For 11 point defects in crystals that contain tantalum, the maximum atomic spin moment and maximum gap near the Fermi level were calculated with PBEsol, using SIESTA 5.4.2, and are collected in the table that follows. The crystal structures used here had previously been relaxed with r2SCAN.

\begin{tabular}{lrrrr}
\hline
crystal & crystal structure & defect & max. spin moment of an atom (μB) & max. gap near the Fermi level (eV) \\
\hline
Na2TaNbO6 & C2 & Nb interstitial, cell of 31 atoms & 0.6 & 2.393 \\
YTaO4 & P2/c & 6.25\% N & 0.6 & 2.677 \\
TaGa2SbO8 & Cmmm & Ga vacancy, cell of 23 atoms & 0.8 & 1.366 \\
YScTa2O8 & P2 & Ta vacancy (site 1 of 2), cell of 23 atoms & 0.8 & 2.787 \\
Ta2O5 & Cmmm & 25\% Pd & 0.3 & 0.398 \\
CaTaAlO5 & C2/c & Hg-doped, cell of 32 atoms & 0.2 & 3.040 \\
TaNbAl2O8 & Pnc2 & W-doped, cell of 48 atoms & 0.6 & 2.444 \\
LiTaO3 & R3c & Hg-doped, cell of 70 atoms & 0.4 & 3.157 \\
KTaO3 & cubic perovskite & 4.17\% N & 0.7 & 1.234 \\
Ba2TaBiO6 & R-3 & Ta-on-Ba antisite, cell of 40 atoms & 0.2 & 1.719 \\
Sr2TaInO6 & C2/m & Sr vacancy, cell of 29 atoms & 0.3 & 4.061 \\
\hline
\end{tabular}

Among these crystals, the Sr vacancy in Sr2TaInO6 has the largest maximum gap near the Fermi level and Ta2O5 with 25% Pd the smallest. For these crystals, knowing the maximum atomic spin moment tells us little about the maximum gap near the Fermi level.